Here are maximum atomic spin moments for 14 crystals that contain arsenic. None of these are measured. They were calculated with LAK in VASP. Geometry: relaxed with PBEsol before the calculations shown here. The mean atomic mass does not depend on the method. It follows from the formula.

| crystal | structure | mean atomic mass (u) | max. spin moment of an atom (μB) |
|---|---|---|---|
| LiFeAs | P4/nmm | 45.9 | 2.4 |
| MnAlFeAs | P2_1 | 53.2 | 2.9 |
| V3Al3As8 | R3 | 59.5 | 2.4 |
| CaMnFeAs2 | I-4m2 | 60.1 | 3.3 |
| CaCoNiAs2 | I-4m2 | 61.5 | 1.5 |
| MnFeAs | P-62m | 61.9 | 3.4 |
| VPb2AsO6 | Pmm2 | 63.6 | 0.6 |
| VMnAs2 | P-3m1 | 63.9 | 3.3 |
| MnCoAs4 | P2/m | 68.9 | 2.1 |
| SrMn2As2 | P-3m1 | 69.5 | 4.0 |
| Fe2SbAs | Amm2 | 77.1 | 2.3 |
| BaMn2As2 | I4/mmm | 79.4 | 3.8 |
| MoAs2 | Pa-3 | 81.9 | 2.3 |
| CrW2As2C | Amm2 | 96.9 | 2.3 |

Knowing the maximum atomic spin moment of a crystal here does not help to guess its mean atomic mass. SrMn2As2 has the largest maximum atomic spin moment, at 4.0 μB. VPb2AsO6 has the smallest, at 0.6 μB.